## Crystals that contain tin, calculated volume per atom and density

The table lists the volume per atom and density of 6 crystals that contain tin, calculated with PBEsol in Quantum ESPRESSO.

\begin{tabular}{lrr}
\hline
crystal & volume per atom (Å³) & density (g/cm³) \\
\hline
Ag8Sn (I4/mmm) & 17.3 & 10.48 \\
Ag2AuSn (Heusler) & 18.5 & 11.94 \\
Ge2SnPb5C4 (P3m1) & 21.3 & 8.75 \\
Sr2ZrSnO6 (P4/mmm) & 13.7 & 5.81 \\
InSn (NiAs type) & 27.9 & 6.95 \\
CuAg2Sn (Pmm2) & 16.7 & 9.88 \\
\hline
\end{tabular}

The volume per atom ranges from 13.7 Å³ for Sr2ZrSnO6 to 27.9 Å³ for InSn. No clear relation between the volume per atom and the density is apparent in the table. The density of a crystal equals its mean atomic mass divided by its volume per atom. With the mass in u and the volume in Å³, multiplication by 1.6605 gives the density in g/cm³.